### Table of lattice parameter a and density of states near the Fermi level for crystals of space group P6/mmm that contain lanthanum

For 10 crystals of space group P6/mmm that contain lanthanum I have put together the lattice parameter a and density of states near the Fermi level below. None of these numbers are measured. They come from PBE calculations run in GPAW.

```
crystal    a (Å)  DOS within 0.2 eV of the Fermi level (states/eV per atom)
LaNi5     5.0024                                                       0.98
LaSi2     4.1524                                                       0.75
LaAl3Pd2  5.5416                                                       0.47
Li2La     5.2807                                                       1.05
LaIr3Si2  5.6553                                                       0.32
LaOs3Sn2  5.7423                                                       1.18
LaPt5     5.4513                                                       0.72
LaGa3Pd2  5.5015                                                       0.43
LaNi3Sn2  5.7221                                                       1.03
LaFe3Sn2  5.6471                                                       0.96
```

The lattice parameter a ranges from 4.1524 Å for LaSi2 up to 5.7423 Å for LaOs3Sn2. If you sort the crystals by lattice parameter a, the density of states near the Fermi level jumps around without any clear trend.